Listed here are the density of states near the Fermi level and outward shift of the neighbours of 12 niobium vacancies. Each value was computed with PBEsol in VASP.

<table>
<tr><th>crystal</th><th>crystal structure</th><th>defect</th><th>DOS within 0.4 eV of the Fermi level (states/eV per atom)</th><th>mean outward shift of neighbours (Å)</th></tr>
<tr><td>NbAlCo2</td><td>P4/mmm</td><td>Nb vacancy, cell of 31 atoms</td><td>0.74</td><td>−0.11</td></tr>
<tr><td>TaNbRu6</td><td>P4/mmm</td><td>Nb vacancy, cell of 31 atoms</td><td>1.17</td><td>−0.09</td></tr>
<tr><td>Nb3Pt</td><td>Pm-3n</td><td>Nb vacancy, cell of 31 atoms</td><td>0.99</td><td>−0.03</td></tr>
<tr><td>Nb2InC</td><td>P6_3/mmc</td><td>Nb vacancy, cell of 31 atoms</td><td>0.44</td><td>−0.01</td></tr>
<tr><td>HfTaNbN3</td><td>P2_1/m</td><td>Nb vacancy, cell of 23 atoms</td><td>0.28</td><td>0.00</td></tr>
<tr><td>Nb4GaS8</td><td>F-43m</td><td>Nb vacancy, cell of 25 atoms</td><td>0.47</td><td>0.00</td></tr>
<tr><td>Ti2NbN3</td><td>I4/mmm</td><td>Nb vacancy, cell of 29 atoms</td><td>0.38</td><td>0.02</td></tr>
<tr><td>Ta2NbC3</td><td>I4/mmm</td><td>Nb vacancy, cell of 29 atoms</td><td>0.27</td><td>0.02</td></tr>
<tr><td>Nb2N</td><td>P-31m</td><td>Nb vacancy, cell of 26 atoms</td><td>0.42</td><td>0.04</td></tr>
<tr><td>NbSiC2</td><td>P3m1</td><td>Nb vacancy (site 2 of 2), cell of 31 atoms</td><td>0.28</td><td>0.04</td></tr>
<tr><td>HfNb3N4</td><td>Imm2</td><td>Nb vacancy (site 1 of 2), cell of 31 atoms</td><td>0.28</td><td>0.06</td></tr>
<tr><td>Ta2Nb3CN4</td><td>Cm</td><td>Nb vacancy (next to 2 C and 4 N), cell of 29 atoms</td><td>0.30</td><td>0.14</td></tr>
</table>

The density of states near the Fermi level is highest for the Nb vacancy in TaNbRu6 (1.17 states/eV per atom) and lowest for the Nb vacancy in Ta2NbC3 (0.27 states/eV per atom). Where the outward shift of the neighbours is larger, the density of states near the Fermi level is mostly lower. An exception is the Nb vacancy in Nb2N. It has a larger outward shift of the neighbours than the Nb vacancy in HfTaNbN3 (0.04 Å and 0.00 Å), yet a higher density of states near the Fermi level (0.42 states/eV per atom and 0.28 states/eV per atom). The Nb vacancy in Ta2Nb3CN4 and the Nb vacancy in Ta2NbC3 break the tendency too. The Nb vacancy in Ta2Nb3CN4 has the larger outward shift of the neighbours, 0.14 Å against 0.02 Å. Yet its density of states near the Fermi level is higher: 0.30 states/eV per atom against 0.27 states/eV per atom. The 5 crystals that contain nitrogen have a mean density of states near the Fermi level of 0.33 states/eV per atom. The rest average 0.62 states/eV per atom.